On the band gaps of crystals of space group P4/mmm that contain oxygen

Using VASP 6.6.1 with r2SCAN, we computed band gaps for 9 crystals of space group P4/mmm that contain oxygen. The values follow. Prior to these runs, each structure was relaxed with PBEsol. The column of mean atomic mass needs no calculation, since the formula fixes it.

| crystal | band gap (eV) | mean atomic mass (u) |
|---|---|---|
| ZrTaPb2O6 | 0.000 | 78.3 |
| Sr2HgPdO4 | 0.000 | 68.3 |
| BaNb2PbO6 | 0.000 | 62.6 |
| ZnCdO2 | 0.000 | 52.4 |
| Sr2TaAlO6 | 1.448 | 47.9 |
| KLaZr2O6 | 3.595 | 45.6 |
| Sr2ScNbO6 | 1.101 | 40.9 |
| KYZr2O6 | 3.259 | 40.6 |
| KScZr2O6 | 2.050 | 36.2 |

In the series KScZr2O6 2.050 eV, KYZr2O6 3.259 eV, KLaZr2O6 3.595 eV, the band gap increases with each step down the group. Where the mean atomic mass is higher, the band gap is usually smaller. Compared with KScZr2O6, KLaZr2O6 has a higher mean atomic mass (45.6 u, 36.2 u) and still a larger band gap (3.595 eV, 2.050 eV). For the 3 entries that contain potassium, the mean band gap comes to 2.968 eV, compared with 0.425 eV for the rest. Similar mean atomic mass, different band gap: Sr2ScNbO6 has 40.9 u and 1.101 eV, KYZr2O6 has 40.6 u and 3.259 eV.